### Density of states near the Fermi level and work function across films with (10-10) faces

The table lists density of states near the Fermi level and work function for 14 films with (10-10) faces. We compute every value with PBE, running Quantum ESPRESSO 7.5.

| crystal | crystal structure | film | DOS within 0.2 eV of the Fermi level (states/eV per atom) | work function (eV) |
|---|---|---|---|---|
| Ti3Ta(10-10) | – | 11 Å, Ta at the surface | 1.291 | 3.925 |
| RuMoP(10-10) | P-62m | 5.2 Å | 1.261 | 4.211 |
| Ti9Ta2(10-10) | – | 14 Å, Ta at the surface | 1.204 | 3.889 |
| ZrRe2(10-10) | P6_3/mmc | 9.2 Å | 1.003 | 3.840 |
| NiBi(10-10) | NiAs type | 7.2 Å | 0.979 | 4.241 |
| TiAl3Ni2(10-10) | P-3m1 | 4.8 Å | 0.887 | 4.406 |
| TiFeS2(10-10) | P-3m1 | 5.8 Å | 0.859 | 4.474 |
| SrMg2(10-10) | P6_3/mmc | 16.8 Å | 0.826 | 2.806 |
| Mo2N(10-10) | P6_3/mmc | 9.9 Å | 0.722 | 4.659 |
| HfGaRh(10-10) | P-62m | 12.5 Å | 0.649 | 4.185 |
| Pt3Te4Se2(10-10) | – | 10 Å, Se at the surface | 0.625 | 5.243 |
| Al6Cu2Ru(10-10) | P-3m1 | 10.6 Å | 0.479 | 4.389 |
| Pd3Te4S2(10-10) | – | 11 Å, S at the surface | 0.436 | 5.255 |
| CoNi2Si6(10-10) | P-3m1 | 13.2 Å | 0.315 | 4.761 |

Of all these crystals, SrMg2(10-10) shows the smallest work function at 2.806 eV, while Pd3Te4S2(10-10) reaches 5.255 eV, the largest work function here. If we compare any two crystals, the one with the higher density of states near the Fermi level most often has the smaller work function. One exception shows up with RuMoP(10-10) and SrMg2(10-10): RuMoP(10-10) has the higher density of states near the Fermi level (1.261 states/eV per atom against 0.826 states/eV per atom), and still its work function is larger, 4.211 eV against 2.806 eV.